This table holds the mean nearest-neighbour distance and density of 13 crystals of two elements, calculated with MS2 in VASP 6.6.1. Unlike the other columns, the mean atomic mass follows directly from the formula.

```
crystal     structure  mean nearest-neighbour distance (Å)  mean atomic mass (u)  density (g/cm³)
BiSb             P2/m                                 2.97                 165.4              8.6
CdBi2          I4_122                                 2.94                 176.8              8.9
In2Au    antifluorite                                 2.82                 142.2             10.2
TaRu        CsCl type                                 2.72                 141.0             15.1
MnPd           P4/mmm                                 2.69                  80.7              9.3
Zr2Fe          I4/mcm                                 2.69                  79.4              7.2
RhRu           P4/mmm                                 2.66                 102.0             12.5
Ge5Pb3             Pm                                 2.60                 123.1              7.3
AlIr        CsCl type                                 2.59                 109.6             13.7
ScCl3       ReO3 type                                 2.49                  37.8              2.0
PrO2         fluorite                                 2.34                  57.6              7.3
NiSi             Pmmn                                 2.32                  43.4              6.4
Ag2O            Pn-3m                                 2.05                  77.2              7.3
```

Of all entries, BiSb comes out with the largest mean nearest-neighbour distance (2.97 Å). The smallest mean nearest-neighbour distance is that of Ag2O, at 2.05 Å. As a rule in this table, a higher mean atomic mass goes together with a larger mean nearest-neighbour distance. An exception is AlIr: its mean atomic mass is higher than that of Zr2Fe (109.6 u against 79.4 u), yet its mean nearest-neighbour distance is smaller (2.59 Å against 2.69 Å). I see the same break in the pattern for Ag2O compared with ScCl3. Ag2O has a higher mean atomic mass, 77.2 u to 37.8 u, while its mean nearest-neighbour distance (2.05 Å) is smaller than that of ScCl3 (2.49 Å).